### Table of net spin moment per atom and band gap for crystals of space group R-3m

For 6 crystals of space group R-3m, we calculated the net spin moment per atom and band gap with r2SCAN, using VASP 6.6.1. The results are collected in the table below. Structural relaxation was carried out separately, with rev-vdW-DF2, ahead of these calculations. The mean atomic mass needs no calculation beyond the formula of each crystal.

| crystal | net moment per atom (μB) | band gap (eV) | mean atomic mass (u) |
|---|---|---|---|
| MnBi2Te4 | 0.71 | 0.70 | 140.47 |
| FeCl2 | 1.33 | 0.00 | 42.25 |
| NiI2 | 0.67 | 0.90 | 104.16 |
| NiBr2 | 0.67 | 1.60 | 72.83 |
| NiCl2 | 0.67 | 2.15 | 43.20 |
| CoCl2 | 1.00 | 1.46 | 43.28 |

Broadly, where the net spin moment per atom is larger, the band gap is smaller. Compare CoCl2 and MnBi2Te4. CoCl2 has the larger net spin moment per atom, 1.00 μB against 0.71 μB, yet the band gap of CoCl2, at 1.46 eV, is larger than the 0.70 eV of MnBi2Te4.